**Computed band gap and lattice parameter b for a set of crystals of space group P-1**

Listed in the table are the band gap and lattice parameter b of 10 crystals of space group P-1, computed with HSE06 using the unnamed code.

```
crystal      band gap (eV)  b (Å)
ZrHfSi4                0.0  5.176
TaVO5                  3.3  5.427
TiTa8NbMo2             0.0  5.437
Nb2Cu3O8               2.9  5.453
ZrTa8Nb                0.0  5.532
MgMnW2O8               3.3  5.736
Al2AgAu                0.0  6.572
PdPt3Si4               0.0  6.632
Y2Sc4As3Te3            0.0  7.003
AlGa3As2P2             1.1  7.878
```

AlGa3As2P2 stands out with the largest lattice parameter b in the table (7.878 Å), while the smallest lattice parameter b belongs to ZrHfSi4 (5.176 Å). We looked for a connection between band gap and lattice parameter b in these data but found none that is clear. The 3 crystals that contain tantalum have a mean lattice parameter b of 5.465 Å, while the rest average 6.350 Å.